For 16 crystals that contain cadmium we have calculated the minimum direct gaps with PBE0@PBE, using GPAW, and the results are collected in the following table. Before these calculations were made, the crystal structures had been relaxed with a different method, r2SCAN. Only the mean atomic mass stands apart from the calculated values, because it is determined by the formula.

```json
[
  {"crystal": "ZnCdTe2", "structure": "Cm", "minimum direct gap (eV)": 2.29, "mean atomic mass (u)": 108.25},
  {"crystal": "Cd6Te4SeS", "structure": "P3", "minimum direct gap (eV)": 1.82, "mean atomic mass (u)": 107.99},
  {"crystal": "CdPbSeS", "structure": "Pmm2", "minimum direct gap (eV)": 2.58, "mean atomic mass (u)": 107.66},
  {"crystal": "BaSrCd4As4", "structure": "P-3m1", "minimum direct gap (eV)": 1.40, "mean atomic mass (u)": 97.43},
  {"crystal": "CsCdBr3", "structure": "cubic perovskite", "minimum direct gap (eV)": 2.94, "mean atomic mass (u)": 97.01},
  {"crystal": "Mg3Zn3Cd2Te8", "structure": "Cmm2", "minimum direct gap (eV)": 2.93, "mean atomic mass (u)": 94.67},
  {"crystal": "Mg3Cd3Te5Se", "structure": "P3m1", "minimum direct gap (eV)": 2.12, "mean atomic mass (u)": 93.93},
  {"crystal": "Mg3Zn2CdTe6", "structure": "P31m", "minimum direct gap (eV)": 2.82, "mean atomic mass (u)": 90.14},
  {"crystal": "Cd4PbS5", "structure": "C2/m", "minimum direct gap (eV)": 3.02, "mean atomic mass (u)": 81.71},
  {"crystal": "Zn2CdHgS4", "structure": "Cm", "minimum direct gap (eV)": 2.54, "mean atomic mass (u)": 71.50},
  {"crystal": "Tl2CdSe2O6", "structure": "R-3m", "minimum direct gap (eV)": 4.89, "mean atomic mass (u)": 70.46},
  {"crystal": "Ba2CdGe2O7", "structure": "P-42_1m", "minimum direct gap (eV)": 5.49, "mean atomic mass (u)": 53.69},
  {"crystal": "MgZn2Cd3O6", "structure": "P31m", "minimum direct gap (eV)": 2.47, "mean atomic mass (u)": 49.02},
  {"crystal": "Rb2CdSe2O6", "structure": "R-3m", "minimum direct gap (eV)": 6.46, "mean atomic mass (u)": 48.84},
  {"crystal": "MgCdGeSnO6", "structure": "R3", "minimum direct gap (eV)": 4.00, "mean atomic mass (u)": 42.40},
  {"crystal": "Na2CdSe2O6", "structure": "R-3m", "minimum direct gap (eV)": 6.19, "mean atomic mass (u)": 37.48}
]
```

In most cases, a crystal with a larger minimum direct gap has a lower mean atomic mass, though this should be read as a tendency rather than a strict rule. Looking closely, CsCdBr3 and MgZn2Cd3O6 do not fit the pattern. The minimum direct gap is 2.94 eV for CsCdBr3 and 2.47 eV for MgZn2Cd3O6, while the mean atomic mass is 97.01 u for CsCdBr3 and 49.02 u for MgZn2Cd3O6, so the mean atomic mass of CsCdBr3 is higher.